Comparing crystals that contain aluminium by density of states near the Fermi level and formation energy

Each row of the table is one of 12 crystals that contain aluminium, with its density of states near the Fermi level and formation energy as obtained from r2SCAN calculations in the unnamed code.

```
crystal,structure,DOS within 0.2 eV of the Fermi level (states/eV per atom),formation energy (eV/atom)
TiAlC2,R-3m,0.43,-0.2375
Al4CoNi2Ir,Pmmm,0.45,-0.7162
NbAl2Ir,I-4m2,0.57,-0.5287
AlAg7,Fm-3m,0.21,-0.0202
Ti2Al2Cu2PdPt,P-4m2,0.44,-0.6732
Al2Sn,P6_222,0.45,0.2797
Al2CuPt,P3m1,0.32,-0.2879
Al3NiPtRh,P4mm,0.35,-0.9318
LuYAl4C4,P4/m,0.27,0.0678
ZnAl2SiO6,P4/mmm,0.11,-1.3655
Sc2AlSi2,Immm,0.47,-0.7441
TiAl2Ag,P-6m2,0.43,-0.2236
```

The formation energy ranges from -1.3655 eV/atom for ZnAl2SiO6 to 0.2797 eV/atom for Al2Sn. In this table, the formation energy and the density of states near the Fermi level show no clear relation to each other.